A table of crystals that contain magnesium and their mean nearest-neighbour distance and band gap

GPAW 26.7.0 was used to compute the mean nearest-neighbour distance and band gap of 9 crystals that contain magnesium with PBE. The table collects the results. Unlike the other values, the mean atomic mass is fixed by the formula alone.

```
crystal      structure  mean nearest-neighbour distance (Å)  band gap (eV)  mean atomic mass (u)
MgCd4Se5           R3m                                 2.65           0.74                    87
Mg2CdSb2         P-3m1                                 2.92           0.00                    81
Mg3BiSb           C2/m                                 2.92           0.00                    81
MgZnIN             R3m                                 2.41           0.00                    58
MgCdW2O8            P2                                 1.90           3.13                    53
MgZn2      cubic Laves                                 2.75           0.00                    52
CaMgSi            Pnma                                 2.86           0.00                    31
MgZnF4        I4_1/amd                                 2.17           4.35                    28
Mg4ZrSiO8         C2/m                                 1.92           3.18                    25
```

As a rule, the band gap goes down as the mean nearest-neighbour distance goes up. It is a tendency, not a law. The tendency does not hold for MgZnF4 and MgCdW2O8. With 2.17 Å against 1.90 Å, MgZnF4 has the larger mean nearest-neighbour distance, but with 4.35 eV against 3.13 eV, its band gap is larger.